# Crystals of space group Cmmm that contain germanium: density, density of states near the Fermi level and mean nearest-neighbour distance

We ran LDA calculations in VASP 6.6.1 for 10 crystals of space group Cmmm that contain germanium. The table shows the resulting density, density of states near the Fermi level and mean nearest-neighbour distance. The mean atomic mass is not a calculated result. It follows from the formula.

| crystal | density (g/cm³) | mean atomic mass (u) | DOS within 0.2 eV of the Fermi level (states/eV per atom) | mean nearest-neighbour distance (Å) |
|---|---|---|---|---|
| W2SiGe | 13.281 | 117 | 0.655 | 2.5342 |
| Ta2SiGe | 12.214 | 116 | 0.417 | 2.5682 |
| Ta4Si3Ge | 11.842 | 110 | 0.423 | 2.5735 |
| Hf4Si3Ge | 10.689 | 109 | 0.423 | 2.6919 |
| Mo2SiGe | 8.370 | 73 | 0.811 | 2.5102 |
| CoGe2 | 8.132 | 68 | 0.664 | 2.4867 |
| MoGeO4 | 6.447 | 39 | 0.426 | 1.8879 |
| MnGeO4 | 5.848 | 32 | 0.103 | 1.8637 |
| Ti2SiGe | 5.619 | 49 | 0.608 | 2.5802 |
| Ti4Si3Ge | 5.106 | 44 | 0.569 | 2.5884 |

Where the mean atomic mass is higher, the density is usually higher too. The tendency does not hold for Ti2SiGe compared with MoGeO4. Ti2SiGe has the higher mean atomic mass, 49 u against 39 u. Its density of 5.619 g/cm³ is still lower than the 6.447 g/cm³ of MoGeO4.

The atoms of Ti2SiGe are heavier than those of MoGeO4. Even so, Ti2SiGe is less dense. Each atom of Ti2SiGe takes up 14.5 Å³, while each atom of MoGeO4 takes up 10.0 Å³. The larger volume per atom fully accounts for the lower density. Ti4Si3Ge and MnGeO4 are another exception. Ti4Si3Ge has the higher mean atomic mass, with 44 u against 32 u. Yet its density is lower, with 5.106 g/cm³ against 5.848 g/cm³. Density is the mean atomic mass divided by the volume per atom. For Ti4Si3Ge, the mean atomic mass is larger than for MnGeO4. But the volume per atom is also larger: 14.2 Å³ against 9.1 Å³. That difference in volume is why Ti4Si3Ge ends up less dense. The 7 crystals that contain silicon have a mean density of 9.589 g/cm³. The others average 6.809 g/cm³. Of all entries, W2SiGe has the highest density, 13.281 g/cm³. Ti4Si3Ge has the lowest one, 5.106 g/cm³.